### Density, minimum direct gap and mean nearest-neighbour distance for crystals of 5 elements

This page collects calculated density, minimum direct gap and mean nearest-neighbour distance for 9 crystals of 5 elements. The calculations used PBEsol as implemented in Quantum ESPRESSO 7.5. Only the mean atomic mass is not a calculated value. It is derived from the formula.

| crystal | structure | density (g/cm³) | minimum direct gap (eV) | mean atomic mass (u) | mean nearest-neighbour distance (Å) |
|---|---|---|---|---|---|
| Cs2LiIrC6N6 | Fm-3m | 3.387 | 5.571 | 38.82 | 1.62 |
| BaLi2MgP2O8 | P-3m1 | 3.644 | 4.947 | 26.10 | 1.71 |
| ScAl2CNO | R-3m | 3.522 | 0.763 | 23.49 | 1.97 |
| SrHfTiPbO6 | Pmm2 | 7.798 | 2.896 | 61.72 | 2.06 |
| Y2ScAlGaN5 | Cm | 5.519 | 1.370 | 38.95 | 2.11 |
| BaSrTiSnO6 | Pmm2 | 6.199 | 3.148 | 48.75 | 2.11 |
| BaZrTiSnO6 | F-43m | 6.163 | 2.481 | 49.11 | 2.15 |
| SrCaZrHfO6 | F-43m | 5.936 | 3.505 | 49.34 | 2.22 |
| BaSrZrSnO6 | F-43m | 6.282 | 4.219 | 53.09 | 2.23 |

No clear trend connects the minimum direct gap with the mean nearest-neighbour distance here. Cs2LiIrC6N6 has the largest minimum direct gap, at 5.571 eV. ScAl2CNO has the smallest, at 0.763 eV.